The following table gives surface energy and mean nearest-neighbour distance for 20 films that contain silicon. These are calculated values, obtained with UPET at the PET-MAD-S 1.6 level.

| crystal | crystal structure | film | surface energy (J/m²) | mean nearest-neighbour distance (Å) |
|---|---|---|---|---|
| TaWSi(010) | Ima2 | 6.0 Å | 3.32 | 2.474 |
| OsSi(001) | P2_13 | 9.5 Å | 3.14 | 2.375 |
| Hf2SiC(100) | Pmn2_1 | 6.4 Å | 2.52 | 2.227 |
| W2MoSi6(100) | C2/m | 17.8 Å | 2.49 | 2.518 |
| RuSi(001) | P2_13 | 16.6 Å | 2.33 | 2.392 |
| TaSi2(0001) | P6_222 | 13.1 Å | 2.25 | 2.555 |
| TiTaSi4(010) | Amm2 | 7.1 Å | 2.15 | 2.463 |
| ZnSiN2(010) | Pna2_1 | 12.6 Å | 2.15 | 1.782 |
| TiSiC2(11-20) | R3m | 8.0 Å | 2.09 | 1.884 |
| TiSi(010) | Pnma | 3.6 Å | 1.99 | 2.469 |
| Sc2Pt3Si2(010) | Pbam | 13.1 Å | 1.88 | 2.537 |
| W2MoSi3Ge3(010) | Cm | 9.3 Å | 1.80 | 2.556 |
| Pt2SiGe(010) | Pmc2_1 | 17.9 Å | 1.78 | 2.420 |
| TiSiGe(010) | P2_1/c | 4.9 Å | 1.77 | 2.451 |
| Hf2SiSn(010) | P2_1/m | 3.9 Å | 1.51 | 2.700 |
| TiPtSi2(100) | Pmn2_1 | 8.1 Å | 1.36 | 2.502 |
| WSiGe(001) | C2/m | 18.3 Å | 1.33 | 2.598 |
| Si2GeC(110) | Pmc2_1 | 6.0 Å | 1.07 | 1.957 |
| Pd2SiGe(110) | P4/mmm | 8.6 Å | 0.78 | 2.536 |
| SiS2(110) | I-42d | 11.7 Å | 0.66 | 2.090 |

In this table there is no clear relationship between surface energy and mean nearest-neighbour distance. For the 3 entries that contain tantalum, the mean surface energy is 2.57 J/m². The remaining entries have a mean of 1.80 J/m². Of the crystals listed, TaWSi(010) has the highest surface energy (3.32 J/m²) and SiS2(110) the lowest (0.66 J/m²).